This screening covers 7 molybdenum vacancies. For each crystal, the outward shift of the neighbours, maximum shift of a host atom and density of states near the Fermi level were computed at the PBEsol level using the unnamed code.

```
crystal	crystal structure	defect	mean outward shift of neighbours (Å)	max. shift of a host atom (Å)	DOS within 0.4 eV of the Fermi level (states/eV per atom)
WMo3	P4/mmm	Mo vacancy (next to 4 Mo and 4 W), cell of 31 atoms	-0.02	0.028	0.6
CrMoCN	P-6m2	Mo vacancy, cell of 31 atoms	0.00	0.060	0.4
TaMoN2	P-3m1	Mo vacancy (site 1 of 2), cell of 31 atoms	0.02	0.127	0.3
W2MoN3	P-6m2	Mo vacancy, +2% biaxial strain in the (0001) plane, cell of 23 atoms	0.02	0.091	0.5
W2Mo	CdI2 type	Mo vacancy, cell of 26 atoms	-0.01	0.027	0.5
MoN	P6_3/mmc	Mo vacancy (site 1 of 2), cell of 31 atoms	0.03	0.165	0.4
WMo	C2/m	Mo vacancy (next to 4 Mo and 4 W), cell of 23 atoms	-0.01	0.037	0.6
```

Crystals with a larger outward shift of the neighbours tend to have a larger maximum shift of a host atom. The trend is not strict. Compare the Mo vacancy in W2Mo with the Mo vacancy in WMo3. The outward shift of the neighbours is −0.01 Å for the Mo vacancy in W2Mo and −0.02 Å for the Mo vacancy in WMo3. The maximum shift of a host atom, however, is 0.027 Å for the Mo vacancy in W2Mo and 0.028 Å for the Mo vacancy in WMo3, so that of the Mo vacancy in W2Mo is smaller. The 4 crystals that contain nitrogen have a mean outward shift of the neighbours of 0.02 Å. For the others, the mean is −0.01 Å.